Crystals that contain carbon compared by band gaps

For a first look at crystals that contain carbon, the table shows the band gaps of 7 of them, as calculated with RPBE in ABINIT 10.8.3. A different method, PBEsol, was used earlier to relax the crystal structures. The mean atomic mass only depends on which atoms are in the formula, so it is not part of the calculated results.

```
crystal    structure  mean atomic mass (u)  band gap (eV)
TiTaC2          R-3m                 63.21            0.0
TaC      zinc blende                 96.48            0.0
SiC             P3m1                 20.05            1.8
SiC      zinc blende                 20.05            1.4
WSiC2          P-4m2                 58.99            0.0
SiSnC2          P3m1                 42.70            0.9
TiC      zinc blende                 29.94            0.4
```

Crystals with a larger band gap mostly have a lower mean atomic mass. The trend is not followed by SiSnC2 and TiC. The band gap of SiSnC2 is larger (0.9 eV, against 0.4 eV for TiC), while the mean atomic mass of SiSnC2, at 42.70 u, is higher than the 29.94 u of TiC.

One thing to know about RPBE: its band gaps are usually too small compared with measurements.